For 9 point defects in crystals that contain zirconium, we calculated the distance to the site's neighbours, maximum gap near the Fermi level, change in volume per atom and maximum atomic spin moment with PBE, using Quantum ESPRESSO. The results are collected in the table below.

```
crystal    crystal structure                                                               defect  mean distance to neighbours (Å)  max. gap near the Fermi level (eV)  change in volume (%)  max. spin moment of an atom (μB)
Ba2ZrPbO6             P4/mmm                                            N-doped, cell of 40 atoms                           2.1605                                0.67                  0.55                               0.6
Zr3Ge3N8                  R3                                            C-doped, cell of 28 atoms                           2.0455                                0.73                  1.66                               0.5
SrZrO3      cubic perovskite                                            V-doped, cell of 40 atoms                           1.9814                                1.71                 -2.41                               0.8
Li2ZrWO6                  R3                                                              16.7% N                           2.2265                                1.78                  2.00                               0.5
Zr2HfTiO8              I-42m                                            V-doped, cell of 48 atoms                           1.8309                                2.27                 -0.03                               0.7
ZrTiO4                Pmn2_1                                           Al-doped, cell of 24 atoms                           1.8737                                3.04                 -1.29                               0.2
ZrHfO4                 P-4m2                                                              12.5% F                           2.2858                                3.14                  1.65                               0.1
ZrO2                    Ccce  La-doped, +1.5% biaxial strain in the (110) plane, cell of 24 atoms                           2.4041                                4.05                  2.46                               0.1
Zr3HfO8                I-42m                                            Y-doped, cell of 24 atoms                           2.2723                                4.13                  2.54                               0.1
```

Crystals with a larger distance to the site's neighbours tend to have a larger change in volume per atom as well, although the trend is not strict. An example that departs from the trend is V-doped SrZrO3. Its distance to the site's neighbours of 1.9814 Å lies above the 1.8309 Å of V-doped Zr2HfTiO8, yet its change in volume per atom is smaller: -2.41 % against -0.03 %. The values of the distance to the site's neighbours span a range between V-doped Zr2HfTiO8, at 1.8309 Å, and La-doped ZrO2, at 2.4041 Å.